**Calculated density, minimum direct gap and formation energy of crystals that contain lanthanum**

Calculated values (r2SCAN, the unnamed code) of the density, minimum direct gap and formation energy are tabulated for 18 crystals that contain lanthanum. The mean atomic mass is not a calculated result. It follows from the formula.

| crystal | structure | density (g/cm³) | minimum direct gap (eV) | mean atomic mass (u) | formation energy (eV/atom) |
|---|---|---|---|---|---|
| Cs3La3Si2Cl4 | Cc | 3.64 | 1.0 | 84.45 | -1.447 |
| La2TiFeS6 | Fm-3m | 4.86 | 0.6 | 57.39 | -1.577 |
| LaNbO4 | C2/m | 4.88 | 4.1 | 49.30 | -3.275 |
| La2Y2Al2O9 | P3m1 | 5.55 | 2.6 | 43.57 | -3.191 |
| Na2La2Sn3O10 | I4/mmm | 5.85 | 2.6 | 49.41 | -2.340 |
| LaYAl2O6 | I-42m | 5.97 | 4.2 | 37.78 | -3.602 |
| LaY4N5 | R-3m | 6.08 | 0.8 | 56.46 | -1.858 |
| La2YAl3O9 | P4/mmm | 6.20 | 4.1 | 39.44 | -3.584 |
| La4Y2O9 | R3 | 6.27 | 4.5 | 58.50 | -3.710 |
| BaNaLaTeO6 | F-43m | 6.35 | 3.6 | 52.28 | -2.413 |
| Ba2LaSbO6 | R-3 | 6.49 | 4.9 | 63.13 | -2.864 |
| LaTaSe4 | Cmc2_1 | 6.60 | 0.3 | 105.96 | -1.312 |
| La3Si2N3O4 | I-4m2 | 6.74 | 2.2 | 48.24 | -2.423 |
| LaYGa2O6 | I-42m | 6.79 | 4.2 | 46.33 | -2.929 |
| LaScTa2O8 | Cm | 6.96 | 4.2 | 56.15 | -3.413 |
| LaTa2AgO7 | I-4m2 | 7.38 | 1.9 | 65.52 | -2.882 |
| LaLuAl2O6 | P4/mmm | 7.47 | 4.0 | 46.38 | -3.501 |
| LaZrAlPbO6 | F-43m | 7.47 | 3.7 | 56.03 | -3.082 |

The highest formation energy in the table is found for LaTaSe4 (-1.312 eV/atom), the lowest for La4Y2O9 (-3.710 eV/atom). A higher formation energy tends to go with a smaller minimum direct gap, though not in every case. Against the tendency, the minimum direct gap of Ba2LaSbO6 is larger than that of LaLuAl2O6 (4.9 eV against 4.0 eV), although Ba2LaSbO6 has the higher formation energy (-2.864 eV/atom against -3.501 eV/atom).